**Calculated maximum gap near the Fermi level and change in volume per atom of point defects in crystals that contain copper**

Using the unnamed code with PBEsol, we obtained the maximum gap near the Fermi level and change in volume per atom of 11 point defects in crystals that contain copper, listed below.

| crystal | crystal structure | defect | max. gap near the Fermi level (eV) | change in volume (%) |
|---|---|---|---|---|
| ScInCu2O4 | C2/m | F-doped, −0.75% biaxial strain in the (001) plane, cell of 32 atoms | 0.693 | 1.40 |
| CuP2 | P2_1/c | Hg-doped, cell of 24 atoms | 0.562 | 3.52 |
| CuInS2 | I-42d | Ir-doped, cell of 40 atoms | 0.270 | -1.64 |
| Cu2ZnSnSe4 | I-4 | 25% Cd | 0.218 | 5.69 |
| CuSbS2 | Pnma | In-doped, cell of 32 atoms | 0.374 | -0.20 |
| SrCu2S2 | I4/mmm | N-doped, cell of 25 atoms | 0.615 | -2.16 |
| AlCuO2 | P6_3/mmc | Co-doped, cell of 32 atoms | 0.965 | -0.41 |
| Cu2S | P4_32_12 | 6.25% P | 0.530 | 0.01 |
| NbCu3S4 | P-43m | Ta-doped, cell of 32 atoms | 1.644 | 0.18 |
| InCuO2 | R-3m | Ga-doped, cell of 28 atoms | 0.388 | -3.10 |
| BaScCuSe3 | Cmcm | As-doped, cell of 36 atoms | 0.417 | -0.02 |

Cu2ZnSnSe4 with 25% Cd shows the largest change in volume per atom in the table, at 5.69 %, while Ga-doped InCuO2 shows the smallest, at -3.10 %. In this table, the change in volume per atom and the maximum gap near the Fermi level show no clear relation.